Each row gives one of 12 point defects in crystals that contain nickel. The columns hold the change in volume per atom, density of states near the Fermi level and distance to the site's neighbours, as calculated with r2SCAN in the unnamed plane-wave code.

| crystal | crystal structure | defect | change in volume (%) | DOS within 0.4 eV of the Fermi level (states/eV per atom) | mean distance to neighbours (Å) |
|---|---|---|---|---|---|
| Co2NiS4 | spinel | Pt-doped, cell of 28 atoms | 2.29 | 0.51 | 2.3635 |
| Co2NiSi6 | P-3m1 | 16.7% As | 4.35 | 0.25 | 2.3663 |
| Ni3Se4 | C2/m | 12.5% S | −1.94 | 0.61 | 2.3820 |
| Co3Ni2Si10 | R-3m | 16.7% Au | 2.12 | 0.20 | 2.5069 |
| Ni2SiGe | P2_1/m | In-doped, cell of 32 atoms | 2.31 | 0.28 | 2.5275 |
| NiPdSi | P-62m | Cu-doped, cell of 27 atoms | 0.28 | 0.36 | 2.5433 |
| Ni3Pt | Cu3Au type | Pd-doped, cell of 32 atoms | 1.24 | 1.13 | 2.6183 |
| NiPdSi2 | Pmn2_1 | In-doped, cell of 32 atoms | 2.02 | 0.27 | 2.6615 |
| ZrNi3 | P6_3/mmc | Pt-doped, cell of 24 atoms | 1.78 | 0.34 | 2.6716 |
| NiPtSi2 | Pm | 16.7% Ge | 1.94 | 0.28 | 2.7260 |
| NiCuPd4Sn2 | Pmmm | Zn-doped, cell of 32 atoms | 1.16 | 0.43 | 2.7595 |
| ZnNiSn2 | P-3m1 | 16.7% Ag, −2% biaxial strain in the (0001) plane | 1.28 | 0.35 | 2.7912 |

Where the density of states near the Fermi level is higher, the change in volume per atom is mostly smaller. Compare Pt-doped Co2NiS4 with Pt-doped ZrNi3. The density of states near the Fermi level of Pt-doped Co2NiS4 is higher, at 0.51 states/eV per atom versus 0.34 states/eV per atom. Its change in volume per atom, at 2.29 % versus 1.78 %, is larger all the same. The 6 crystals that contain silicon have a mean density of states near the Fermi level of 0.27 states/eV per atom. The others have a mean of 0.56 states/eV per atom. The density of states near the Fermi level is highest for Pd-doped Ni3Pt, with 1.13 states/eV per atom. It is lowest for Co3Ni2Si10 with 16.7% Au, with 0.20 states/eV per atom.